Films that contain gold: density of states near the Fermi level and surface energy

Each of the 9 films that contain gold below appears with its density of states near the Fermi level and surface energy, computed with PBEsol in the unnamed plane-wave code.

| crystal | crystal structure | film | DOS within 0.2 eV of the Fermi level (states/eV per atom) | surface energy (J/m²) |
|---|---|---|---|---|
| AuPt(11-20) | WC type | 4.2 Å | 1.23 | 1.810 |
| Nb8Au(101) | I4/mmm | 6.4 Å | 1.15 | 2.620 |
| In2AuSb3(010) | Imm2 | 7.0 Å | 1.03 | 0.525 |
| CuAu5Sn6(10-10) | P-3m1 | 7.5 Å | 0.56 | 0.772 |
| Cu2AuSn3(110) | C2/m | 4.1 Å | 0.49 | 0.841 |
| Mn2NiAuSb2(11-20) | R3m | 8.6 Å | 0.43 | 1.065 |
| ZnGaAu(10-10) | P-62m | 12.5 Å | 0.37 | 0.967 |
| RbIn2Au4(101) | I4/mcm | 6.0 Å | 0.35 | 0.653 |
| AgAu3(010) | C2/m | 8.6 Å | 0.27 | 1.214 |

Among these crystals, the highest density of states near the Fermi level belongs to AuPt(11-20), at 1.23 states/eV per atom, and the lowest to AgAu3(010), at 0.27 states/eV per atom. In this set of crystals, the density of states near the Fermi level does not follow the surface energy in any clear way.